The table below lists 14 crystals that contain boron. For each crystal it gives the volume per atom and band gap. All values were calculated with r2SCAN+D3(BJ) in VASP.

```
crystal,volume per atom (Å³),band gap (eV)
AlB3Sb4 (Pmm2),25.37,0.0
B2SbN (Cmm2),15.57,0.0
InB2N3 (R32),13.90,0.0
InBN2 (Pmm2),13.45,0.2
GaBN2 (Pmm2),11.83,2.3
AlBN2 (Pmm2),11.63,2.9
AlBPN (R3m),11.34,1.1
ScB2N3 (R32),11.31,0.0
B2AsN (Cm),10.62,0.0
InB7N8 (Imm2),10.25,0.0
AlGa2B3N6 (P3m1),9.86,0.0
AlB7N8 (P-6m2),9.83,3.0
AlB5P3N3 (P3m1),9.55,0.0
ScB7N8 (Cm),9.35,1.4
```

The band gap and the volume per atom do not follow each other in any clear way. Knowing one does not tell you the other in this table. The volume per atom is largest for AlB3Sb4. Its value is 25.37 Å³. The volume per atom is smallest for ScB7N8. Its value is 9.35 Å³.